Below are 6 crystals that contain palladium with their volume per atom and formation energy. The values come from calculations with PBE, run in SIESTA. The column for mean atomic mass follows directly from each formula.

```
crystal	mean atomic mass (u)	volume per atom (Å³)	formation energy (eV/atom)
InAuPd (half-Heusler)	139.4	21.628	-0.08
Pd3Pt (Cu3Au type)	128.6	15.216	-0.02
AgPd2Sn (Heusler)	109.9	17.338	-0.36
HgPd2Se3 (P-3m1)	108.4	21.484	-0.35
Ni3PdGe4 (Pm)	71.6	14.651	-0.27
CoPdRuSi6 (I4mm)	48.3	14.893	-0.30
```

- The largest value of the volume per atom is 21.628 Å³, for InAuPd. The smallest is 14.651 Å³, for Ni3PdGe4.
- The mean atomic mass and the volume per atom tend to rise together. A higher mean atomic mass mostly goes with a larger volume per atom.
- Compare Pd3Pt and HgPd2Se3. Pd3Pt has a higher mean atomic mass, 128.6 u against 108.4 u. Yet its volume per atom is smaller, 15.216 Å³ against 21.484 Å³.
- Compare AgPd2Sn (mean atomic mass 109.9 u) with HgPd2Se3 (mean atomic mass 108.4 u). The mean atomic mass is nearly the same. The volume per atom is not: 17.338 Å³ against 21.484 Å³.

Volumes from PBE are usually a little larger than measured ones. The densities are then slightly too low.